We calculated the formation energy and longitudinal speed of sound of 14 crystals that contain tellurium with PET-MAD-S 1.6, using UPET 0.3.1, and collected the results in this table.

```
crystal         structure  formation energy (eV/atom)  longitudinal speed of sound (km/s)
ZnCd2HgTe2Se2          Pm                      −0.569                                3.26
CaAlInTe2S2            C2                      −1.139                                3.38
Cd4TeSeS2              Pm                      −0.719                                3.63
Zn3Te2S                Cm                      −0.685                                4.10
Zn2Cd3TeSe4            Cm                      −0.748                                3.69
ZnAu2GeTe2Se2          P1                      −0.223                                2.21
Zn7Te5SeS              Cm                      −0.667                                3.97
CuAg3Hg2Sn2Te8         C2                      −0.188                                3.04
Cd6Te5Se            P-3m1                      −0.447                                3.49
Zn5Te3Se2             R3m                      −0.681                                3.97
Zn3Hg3Te4Se2         P3m1                      −0.414                                3.17
SnBiSbTe4            C2/m                      −0.067                                2.83
Cd4TeSe2S              Pm                      −0.712                                3.46
Mg5TeSe2S2           I4mm                      −1.417                                5.32
```

There is a general tendency here: the longitudinal speed of sound is mostly lower where the formation energy is higher. Zn7Te5SeS and CaAlInTe2S2 go against the trend. With −0.667 eV/atom against −1.139 eV/atom, Zn7Te5SeS has the higher formation energy, yet its longitudinal speed of sound of 3.97 km/s is higher than the 3.38 km/s of CaAlInTe2S2. Zn3Te2S breaks the pattern too when set against Zn2Cd3TeSe4. Its formation energy is higher (−0.685 eV/atom compared with −0.748 eV/atom), but the longitudinal speed of sound of Zn3Te2S (4.10 km/s) is higher than that of Zn2Cd3TeSe4 (3.69 km/s). Among these, Mg5TeSe2S2 has the highest longitudinal speed of sound (5.32 km/s) and ZnAu2GeTe2Se2 has the lowest longitudinal speed of sound (2.21 km/s).